**Exercise on films that contain sulfur: minimum direct gap and ionisation energy**

The table below lists the minimum direct gap and ionisation energy of 15 films that contain sulfur, all calculated with r2SCAN+rVV10 in the unnamed plane-wave code.

\begin{tabular}{lrrrr}
\hline
crystal & crystal structure & film & minimum direct gap (eV) & ionisation energy (eV) \\
\hline
Mg2AlAgS4(100) & I-42m & 11.3 Å & 2.1 & 6.51 \\
ZnS(11-20) & wurtzite & 5.8 Å & 3.3 & 6.47 \\
KCSN(010) & Pbcm & 6.6 Å & 4.8 & 6.38 \\
CdS(11-20) & wurtzite & 10.3 Å & 2.2 & 6.34 \\
InTlS2(100) & I4/mcm & 15.5 Å & 1.3 & 6.01 \\
Li3PS4(100) & I-42m & 11.1 Å & 2.7 & 5.99 \\
GaAg2BS4(100) & I-4 & 13.7 Å & 1.7 & 5.92 \\
PdS2(010) & Pbca & 5.6 Å & 0.9 & 5.71 \\
Zn4TeSe2S(11-20) & P3m1 & 10.0 Å & 2.2 & 5.62 \\
CdPbSeS(11-20) & R3m & 6.3 Å & 2.1 & 5.57 \\
Bi2SO2(100) & Pnnm & 5.7 Å & 1.7 & 5.41 \\
CuSbS2(100) & Pnma & 15.0 Å & 0.7 & 5.13 \\
Cu2GeSe2S(100) & Cmc2\_1 & 11.5 Å & 0.7 & 4.93 \\
PbS(001) & rock salt & 15.1 Å & 1.0 & 4.40 \\
SnPbSeS(11-20) & R3m & 10.7 Å & 0.9 & 4.39 \\
\hline
\end{tabular}

Compare KCSN(010) and CdS(11-20). The ionisation energy hardly differs (6.38 eV against 6.34 eV), while the minimum direct gap differs clearly (4.8 eV against 2.2 eV). Crystals with a higher ionisation energy mostly have a larger minimum direct gap as well, although this is a tendency rather than a strict rule. A counterexample is found in InTlS2(100) and Zn4TeSe2S(11-20): 6.01 eV against 5.62 eV in ionisation energy, so InTlS2(100) has the higher ionisation energy, but 1.3 eV against 2.2 eV in minimum direct gap, so its minimum direct gap is smaller.